**Table of distance to the site's neighbours and maximum gap near the Fermi level for point defects in crystals that contain lead**

This entry collects the distance to the site's neighbours and maximum gap near the Fermi level of 11 point defects in crystals that contain lead. The values are results of PBE calculations performed with the unnamed plane-wave code.

```
crystal,crystal structure,defect,mean distance to neighbours (Å),max. gap near the Fermi level (eV)
SnPbTeS,R3m,"I-doped, cell of 28 atoms",3.3976,0.305
BaTi2PbO6,Imm2,25% Fe,1.8651,0.535
Pb3TeS2,P-3m1,"Se-doped, cell of 24 atoms",3.1474,0.356
HfTiPb2O6,I4mm,"In-doped, cell of 40 atoms",2.6742,0.797
Zn3Hg2PbSe6,Cm,8.33% As,2.4806,0.895
ZrTi2Pb3O9,Cmm2,"Ta-doped, cell of 30 atoms",1.8617,2.518
ZrTiPb2O6,Pmm2,"Bi-doped, cell of 30 atoms",2.3012,2.513
PbBr2,–,"11.1% Sb, sheet",2.9466,2.288
SnPb2TeSe2,Immm,"Ga-doped, cell of 30 atoms",3.1001,0.224
Pb5Se3S2,C2/m,16.7% Cl,3.1890,0.340
SnPb4Te2Se3,Cm,"I-doped, cell of 30 atoms",3.4301,0.288
```

The largest maximum gap near the Fermi level in the table belongs to Ta-doped ZrTi2Pb3O9 (2.518 eV). The smallest is that of Ga-doped SnPb2TeSe2 (0.224 eV). In general, a larger distance to the site's neighbours is accompanied by a smaller maximum gap near the Fermi level, though the relation is not strict. An exception is found in PbBr2 with 11.1% Sb and BaTi2PbO6 with 25% Fe. The distance to the site's neighbours of PbBr2 with 11.1% Sb is larger (2.9466 Å against 1.8651 Å), but its maximum gap near the Fermi level, at 2.288 eV, is larger than that of BaTi2PbO6 with 25% Fe, at 0.535 eV.